Calculations with LDA in GPAW supplied the band gaps for the 7 crystals of space group Imm2 that contain arsenic listed here. The atomic positions and cell shapes come from a prior relaxation at the r2SCAN level. Mean atomic masses follow from the chemical formulas and are therefore not computed quantities.

| crystal | band gap (eV) | mean atomic mass (u) |
|---|---|---|
| Ga2BAs2P | 0.343 | 55.2 |
| AlGa2As3 | 0.788 | 65.2 |
| Al3Sb2As | 1.002 | 66.6 |
| Al2InSbAs2 | 0.302 | 73.4 |
| In3As2P | 0.000 | 87.5 |
| Ga3Sb2As | 0.000 | 87.9 |
| In3Sb2As | 0.000 | 110.5 |

- Broadly speaking, mean atomic mass and band gap move in opposite directions in this table.
- One departure from the rule concerns Al3Sb2As and Ga2BAs2P. Although Al3Sb2As has the higher mean atomic mass (66.6 u, compared with 55.2 u), its band gap of 1.002 eV is larger than the 0.343 eV of Ga2BAs2P.
- Those 3 crystals that contain aluminium average 0.697 eV in band gap, while the remaining ones average 0.086 eV.